## Table of elastic constant C33, bulk modulus and minimum direct gap for crystals of four elements

The table below contains 11 crystals of four elements, together with their elastic constant C33, bulk modulus and minimum direct gap as calculated in VASP 6.6.1 with r2SCAN.

| crystal | C33 (GPa) | bulk modulus (GPa) | minimum direct gap (eV) |
|---|---|---|---|
| MgBeCd2Te4 (P3m1) | 87 | 42.1 | 1.736 |
| GaInAg2S4 (I-42m) | 87 | 64.5 | 0.855 |
| MgSnPbSe3 (P3m1) | 91 | 56.6 | 0.572 |
| LuBi2ClO4 (P4/mmm) | 94 | 81.6 | 2.043 |
| Al3CuAs2Te2 (P-4m2) | 96 | 66.0 | 1.084 |
| InCdPS (R3m) | 114 | 64.8 | 1.146 |
| BeAg2GeS4 (I-42m) | 120 | 71.2 | 1.123 |
| Ca6SiGeO2 (P4/mmm) | 142 | 65.4 | 0.211 |
| Al2GaSbP2 (P3m1) | 160 | 73.4 | 0.307 |
| Al4SeCN2 (I-42m) | 205 | 150.7 | 0.903 |
| TaAlPb2O6 (P4/mmm) | 314 | 198.6 | 1.855 |

The bulk modulus is highest for TaAlPb2O6, at 198.6 GPa, and lowest for MgBeCd2Te4, at 42.1 GPa. As a general tendency, the bulk modulus is higher where the elastic constant C33 is higher. An exception is found in Ca6SiGeO2 and LuBi2ClO4: although the elastic constant C33 of Ca6SiGeO2 is higher (142 GPa against 94 GPa), its bulk modulus is lower than that of LuBi2ClO4 (65.4 GPa against 81.6 GPa). Separating the 4 crystals that contain aluminium from the rest gives a mean bulk modulus of 122.2 GPa for the former and 63.7 GPa for the latter.